**Calculated work function and density of states near the Fermi level of single layers**

Below are the work function and density of states near the Fermi level of 6 single layers. All values were calculated at the PBE+rVV10L level with VASP. The crystal structures had been relaxed with PBE+D3(BJ) before these calculations.

| crystal | work function (eV) | DOS within 0.2 eV of the Fermi level (states/eV per atom) |
|---|---|---|
| HfTaTe4 | 4.44 | 0.5 |
| ZrTe2 | 4.88 | 0.3 |
| NbSeS | 5.80 | 0.8 |
| TaWS4 | 5.83 | 0.4 |
| VWS4 | 5.86 | 0.5 |
| NbWS4 | 5.90 | 0.5 |

The density of states near the Fermi level does not follow the work function in any recognisable pattern here.